### On the product of resistivity and mean free path, mean nearest-neighbour distance, Drude plasma energy and Young's modulus of elemental crystals

For 6 elemental crystals we list here the product of resistivity and mean free path, mean nearest-neighbour distance, Drude plasma energy and Young's modulus, which were obtained from calculations with SCAN, carried out in VASP 6.6.1.

```
crystal  structure  resistivity × mean free path (×10⁻¹⁶ Ω m²)  mean nearest-neighbour distance (Å)  Drude plasma energy (eV)  Young's modulus (GPa)
Al             fcc                                         5.0                                 2.83                      12.5                  59.60
Au             fcc                                         8.4                                 2.89                       9.1                  41.32
Ta             bcc                                         4.0                                 2.83                       9.4                 167.27
W              bcc                                         8.0                                 2.73                       8.1                 409.67
Ru             fcc                                         3.5                                 2.65                      11.0                 517.11
Mo             bcc                                         6.2                                 2.73                       8.8                 336.42
```

The Young's modulus and the mean nearest-neighbour distance tend to run in opposite directions: where the Young's modulus is higher, the mean nearest-neighbour distance is mostly smaller. The highest Young's modulus in the table belongs to Ru and the lowest to Au, the two values being 517.11 GPa and 41.32 GPa.